### Calculated maximum zone-centre phonon frequency without LO shift and mean nearest-neighbour distance of crystals that contain gold

The maximum zone-centre phonon frequency without LO shift and mean nearest-neighbour distance of 8 crystals that contain gold were calculated with PET-OMat-S. The program was UPET 0.3.1. The results are in the table.

```
crystal,"max. phonon at Γ, no LO shift (cm⁻¹)",mean nearest-neighbour distance (Å)
In4Au3Sn (P4mm),122,3.065
Au3Sn2Sb4 (P-3m1),126,2.905
Ag3Au3Sn2 (Pm),136,2.922
AgAu2Sb (P-6m2),151,2.803
InAu3Pd (P3m1),158,2.726
Ni2AuPdSn2 (P4/nmm),210,2.691
CoAuSi2 (Pmc2_1),372,2.334
Mn2CoAuP2 (Pmn2_1),414,2.295
```

As a rule, the mean nearest-neighbour distance is smaller in the crystals whose maximum zone-centre phonon frequency without LO shift is higher. The rule is not strict. Ag3Au3Sn2 has a higher maximum zone-centre phonon frequency without LO shift than Au3Sn2Sb4 (136 cm⁻¹ against 126 cm⁻¹). Yet its mean nearest-neighbour distance is larger: 2.922 Å against 2.905 Å. The mean nearest-neighbour distance ranges from 2.295 Å for Mn2CoAuP2 to 3.065 Å for In4Au3Sn.